Calculated density and mean nearest-neighbour distance, crystals of space group R3m

For 12 crystals of space group R3m I ran AM05 calculations in SIESTA. The table gives the resulting density and mean nearest-neighbour distance. The mean atomic mass column comes straight from the formula.

| crystal | density (g/cm³) | mean atomic mass (u) | mean nearest-neighbour distance (Å) |
|---|---|---|---|
| Pb2TeSe | 6.163 | 155 | 2.97 |
| InTe3 | 6.821 | 124 | 3.06 |
| Sb3As | 6.447 | 110 | 2.85 |
| SbAs | 6.271 | 98 | 2.75 |
| ZnCdAsI | 4.978 | 95 | 2.56 |
| SrAg4TeC | 7.623 | 94 | 2.61 |
| Mg3ZnTe3Se | 4.069 | 75 | 2.66 |
| Si6Ge3PbC4 | 5.118 | 46 | 2.10 |
| Ca2SeSO2 | 3.265 | 37 | 2.00 |
| Mg2SeSO2 | 3.422 | 32 | 1.97 |
| Be2SeSO2 | 3.760 | 27 | 1.91 |
| NaHO | 2.194 | 13 | 1.39 |

InTe3 has the largest mean nearest-neighbour distance in the table, 3.06 Å. NaHO has the smallest, 1.39 Å. The mean atomic mass and the mean nearest-neighbour distance tend to rise together in this table.

Compare ZnCdAsI and Mg3ZnTe3Se. The mean atomic mass of ZnCdAsI is higher (95 u against 75 u), but its mean nearest-neighbour distance, 2.56 Å, is smaller than that of Mg3ZnTe3Se, 2.66 Å. The mean nearest-neighbour distance increases steadily along Be2SeSO2 1.91 Å, Mg2SeSO2 1.97 Å, Ca2SeSO2 2.00 Å, where only one element changes, down its group.